**Computed change in volume per atom and maximum gap near the Fermi level across point defects in crystals that contain sulfur**

Calculations with PBE+D3(BJ) in VASP give the change in volume per atom and maximum gap near the Fermi level shown here. The set holds 12 point defects in crystals that contain sulfur.

\begin{tabular}{lrrrr}
\hline
crystal & crystal structure & defect & change in volume (\%) & max. gap near the Fermi level (eV) \\
\hline
Mo4Se5S3 & Pm & 20\% As & -1.785 & 0.2 \\
HfSeS & Cm & 11.1\% N & -1.719 & 0.7 \\
W2SeS3 & Pmm2 & P-doped, cell of 24 atoms & -1.500 & 0.6 \\
W4Se3S5 & Pm & 25\% V & -1.359 & 0.6 \\
HgS & P3\_221 & N-doped, cell of 24 atoms & -1.202 & 0.5 \\
ZrSnSe2S2 & P3m1 & In-doped, cell of 24 atoms & -0.428 & 0.3 \\
SiS2 & Ibam & P-doped, cell of 36 atoms & -0.412 & 1.6 \\
Se2S7 & P1 & 12.5\% As & -0.045 & 0.9 \\
MoSeS & R3m & 25\% Sb & 0.413 & 0.4 \\
SnS2 & P6\_3mc & As-doped, cell of 24 atoms & 0.520 & 0.4 \\
Mo4Te3S5 & Cm & 12.5\% Sc & 0.878 & 0.2 \\
MoTeS & Cm & Sc-doped, cell of 27 atoms & 1.206 & 0.6 \\
\hline
\end{tabular}

No clear link between change in volume per atom and maximum gap near the Fermi level appears here. A mean maximum gap near the Fermi level of 0.3 eV holds for the 4 crystals that contain molybdenum. The remaining crystals average 0.7 eV.